### Data set: band gap and volume per atom of crystals that contain chlorine

Here we report the band gap and volume per atom for 19 crystals that contain chlorine, all calculated with PBEsol using Quantum ESPRESSO.

| crystal | structure | band gap (eV) | volume per atom (Å³) |
|---|---|---|---|
| LiNbNCl | P-6m2 | 0.000 | 13.10 |
| Cs2SnBr3Cl3 | Fmm2 | 1.592 | 33.06 |
| CsKCl2 | R-3m | 4.924 | 35.22 |
| Mg4AsCl5 | P-62m | 2.477 | 24.91 |
| Ba2NCl | R-3m | 0.926 | 26.96 |
| KAl2TlCl8 | Cmmm | 3.714 | 25.46 |
| Cs2ScTlCl6 | Fm-3m | 3.292 | 32.60 |
| Cs2LiScCl6 | R-3m | 3.843 | 26.66 |
| Cu4Cl2O | I4/mmm | 0.154 | 14.30 |
| CsSe3Cl | R3m | 1.123 | 41.75 |
| Mg2MoN2Cl | P-6m2 | 0.000 | 13.03 |
| Rb4NCl | C2/m | 0.000 | 45.63 |
| KHCl2 | I4/mcm | 5.486 | 22.91 |
| Na4I3Cl | Pm-3m | 3.788 | 30.68 |
| BaSnPCl | R3m | 1.082 | 30.80 |
| Cs3GaCl6 | Fm-3m | 3.723 | 33.81 |
| BaZrCl2O2 | P4mm | 1.829 | 18.65 |
| La3In4Cl | I4/mcm | 0.000 | 27.02 |
| KTlCl2 | P-3m1 | 3.540 | 30.92 |

Across these crystals, the band gap and the volume per atom do not relate in any obvious pattern.